# Volume per atom and density of states near the Fermi level of crystals of space group I4/mmm, computed values

For 16 crystals of space group I4/mmm, the volume per atom and density of states near the Fermi level given here were obtained from PBE calculations carried out with VASP. The mean atomic mass listed in the table is not a result of the calculations but follows directly from the chemical formula.

\begin{tabular}{lrrr}
\hline
crystal & volume per atom (Å³) & DOS within 0.2 eV of the Fermi level (states/eV per atom) & mean atomic mass (u) \\
\hline
LaMnBiAs & 24.655 & 1.12 & 119.4 \\
In2AgS4 & 23.586 & 0.76 & 66.5 \\
TlNi2Se2 & 20.628 & 0.99 & 95.9 \\
Hf2Cu & 18.809 & 0.50 & 140.2 \\
Zn3In & 18.148 & 0.30 & 77.7 \\
Ag & 17.960 & 0.28 & 107.9 \\
HfVGe & 16.652 & 0.51 & 100.7 \\
NiIr2Si6 & 14.864 & 0.28 & 68.0 \\
Sr2RhO4 & 14.038 & 0.44 & 48.9 \\
HfNi2Si2 & 13.642 & 0.52 & 70.4 \\
Al4CoNi2Pt & 12.792 & 0.49 & 59.9 \\
Nb4CN2 & 12.218 & 0.47 & 58.8 \\
Pd2BC2 & 11.605 & 0.35 & 49.5 \\
AlCo2Ni & 11.403 & 1.21 & 50.9 \\
Ni5B & 10.485 & 1.00 & 50.7 \\
Hf2Ti2VN5 & 10.419 & 0.51 & 57.4 \\
\hline
\end{tabular}

The volume per atom is largest for LaMnBiAs, at 24.655 Å³, and smallest for Hf2Ti2VN5, at 10.419 Å³. The mean atomic mass and the volume per atom tend to rise together: where the mean atomic mass is higher, the volume per atom is mostly larger too. The tendency does not hold for every pair. HfVGe has the higher mean atomic mass (100.7 u against 66.5 u for In2AgS4), yet its volume per atom of 16.652 Å³ is smaller than that of In2AgS4, at 23.586 Å³. Hf2Ti2VN5 and Sr2RhO4 likewise depart from the tendency, since Hf2Ti2VN5 has the higher mean atomic mass (57.4 u versus 48.9 u) while its volume per atom of 10.419 Å³ is smaller than the 14.038 Å³ found for Sr2RhO4.